Results for crystals that contain phosphorus: formation energy, minimum direct gap and density

This table collects the formation energy, minimum direct gap and density of 17 crystals that contain phosphorus. Each value was calculated in GPAW with LDA.

| crystal | formation energy (eV/atom) | minimum direct gap (eV) | density (g/cm³) |
|---|---|---|---|
| TiCoP (half-Heusler) | -1.17 | 2.3 | 5.97 |
| Ga2Sb2As3P (Pm) | -0.05 | 0.8 | 5.30 |
| Ga2AsP (Pmn2_1) | -0.34 | 1.0 | 4.81 |
| Ga3AsP2 (Imm2) | -0.36 | 1.3 | 4.61 |
| Al2GaSb2P (P3m1) | -0.24 | 0.2 | 4.37 |
| GaP (zinc blende) | -0.39 | 1.8 | 4.17 |
| AlGa2AsP2 (I-4m2) | -0.43 | 1.4 | 4.04 |
| BaLiP (P-62m) | -0.91 | 0.6 | 3.98 |
| KSnP (P6_3mc) | -0.41 | 0.9 | 3.79 |
| Al3SbAsP (Imm2) | -0.37 | 1.2 | 3.65 |
| K3Cu3P2 (R-3m) | -0.34 | 1.2 | 3.62 |
| Al3InP3N (Pmm2) | -0.57 | 0.9 | 3.51 |
| NaSrP (P-62m) | -0.87 | 1.2 | 3.29 |
| AlB3P4 (P-43m) | -0.23 | 0.9 | 2.83 |
| AlBP2 (P3m1) | -0.22 | 1.3 | 2.67 |
| Mg2PBr (R3m) | -0.85 | 0.2 | 2.56 |
| AlPS4 (P222) | -0.64 | 2.5 | 2.24 |

Among these crystals, Ga2Sb2As3P has the highest formation energy, at -0.05 eV/atom, and TiCoP the lowest, at -1.17 eV/atom. Here the minimum direct gap varies without clear regard to the formation energy. A mean formation energy of -0.22 eV/atom is found for the 3 crystals that contain antimony, compared with -0.55 eV/atom for the rest.